# Computed maximum atomic spin moments for crystals of space group P3m1

This table lists the maximum atomic spin moments of 13 crystals of space group P3m1, calculated with PBE in SIESTA. The crystal structures were relaxed with PBEsol before these calculations. The mean atomic mass isn't a calculated result. It follows directly from the formula.

| crystal | max. spin moment of an atom (μB) | mean atomic mass (u) |
|---|---|---|
| Fe3CoPt2 | 2.8 | 102.77 |
| Fe3CoPd2 | 2.8 | 73.22 |
| Fe3CoNi2 | 2.6 | 57.31 |
| CoPd | 2.0 | 82.68 |
| Co2Ag5Pd2Sn3 | 1.8 | 102.18 |
| Co2NiPt | 1.8 | 92.91 |
| CoNi4Cu2Pt | 1.7 | 76.98 |
| CoNi2Cu | 1.7 | 59.97 |
| In2Co3Cu3Ag3Pd | 1.6 | 85.59 |
| FeNiSbI | 1.6 | 90.80 |
| CoIrRu | 1.4 | 117.41 |
| Ni2CuPt | 0.7 | 94.00 |
| VFe2N3 | 0.6 | 34.11 |

There is no clear connection between the mean atomic mass and the maximum atomic spin moment for these crystals. The mean maximum atomic spin moment is 2.0 μB across the 10 crystals that contain cobalt, compared with 1.0 μB across the others.